Volume per atom, band gap, Poisson's ratio and Debye temperature of crystals of space group Fm-3m

Table below has 12 crystals of space group Fm-3m. Columns: volume per atom, band gap, Poisson's ratio and Debye temperature. All values calculated with LDA in SIESTA.

| crystal | volume per atom (Å³) | band gap (eV) | Poisson's ratio | elastic Debye temperature (K) |
|---|---|---|---|---|
| Nb3Ag | 17.09 | 0.0 | 0.40 | 268 |
| Li3In | 16.84 | 0.0 | 0.24 | 318 |
| Ba2CaMoO6 | 14.14 | 2.0 | 0.26 | 493 |
| Ba2ZrTaO6 | 13.76 | 0.0 | 0.27 | 504 |
| Ba2NaBrO6 | 13.15 | 0.5 | 0.24 | 462 |
| Ba2TiSnO6 | 13.05 | 2.9 | 0.24 | 573 |
| SrNb2PbO6 | 12.81 | 0.0 | 0.35 | 431 |
| BaSrTi2O6 | 11.93 | 1.8 | 0.23 | 678 |
| SrCaTi2O6 | 11.30 | 1.8 | 0.24 | 764 |
| Sr2VAlO6 | 10.60 | 1.3 | 0.23 | 736 |
| BaCaLi2H6 | 10.56 | 1.5 | 0.11 | 613 |
| Sr2SiGeO6 | 10.21 | 1.2 | 0.20 | 759 |

Where the Debye temperature is higher, the volume per atom is mostly smaller. Ba2ZrTaO6 and SrNb2PbO6 go against this. Debye temperature: 504 K for Ba2ZrTaO6, 431 K for SrNb2PbO6. Volume per atom: 13.76 Å³ for Ba2ZrTaO6, 12.81 Å³ for SrNb2PbO6. So Ba2ZrTaO6 has the higher Debye temperature but the larger volume per atom. The 5 crystals that contain strontium average 674 K in Debye temperature. The others average 462 K. For Debye temperature, SrCaTi2O6 is at the top with 764 K and Nb3Ag at the bottom with 268 K.